11 films that contain silicon with their mean nearest-neighbour distance, work function and surface energy, calculated with r2SCAN in VASP 6.6.1.

| crystal | crystal structure | film | mean nearest-neighbour distance (Å) | work function (eV) | surface energy (J/m²) |
|---|---|---|---|---|---|
| NbSi2(0001) | P6_222 | 6.6 Å | 2.58 | 4.061 | 2.4 |
| Pt2SiGe(100) | Pmma | 4.9 Å | 2.44 | 4.953 | 0.7 |
| Ni2PtSi4(11-20) | R-3m | 9.2 Å | 2.28 | 4.948 | 1.6 |
| ZrSiS(100) | P4/nmm | 3.5 Å | 2.44 | 4.703 | 1.1 |
| CeCu2Si2(100) | I4/mmm | 4.0 Å | 2.47 | 3.833 | 1.7 |
| CoNiSi2(010) | Pmc2_1 | 5.8 Å | 2.21 | 4.301 | 3.3 |
| CrSi2(0001) | P6_422 | 6.3 Å | 2.40 | 4.170 | 2.0 |
| CoNi2Si6(100) | I4/mmm | 3.8 Å | 2.28 | 4.703 | 1.6 |
| HfSi(100) | Pnma | 13.7 Å | 2.55 | 2.669 | 2.6 |
| SrSi2(001) | P4_332 | 8.2 Å | 2.60 | 3.576 | 0.9 |
| CaSi2(11-20) | R-3m | 3.9 Å | 2.51 | 3.631 | 0.9 |

Work function tends to fall as mean nearest-neighbour distance rises in this table. For Pt2SiGe(100) the mean nearest-neighbour distance is larger than for CoNiSi2(010) (2.44 Å, 2.21 Å), but the work function is larger (4.953 eV, 4.301 eV). SrSi2(001) has the largest mean nearest-neighbour distance (2.60 Å), and CoNiSi2(010) has the smallest mean nearest-neighbour distance (2.21 Å).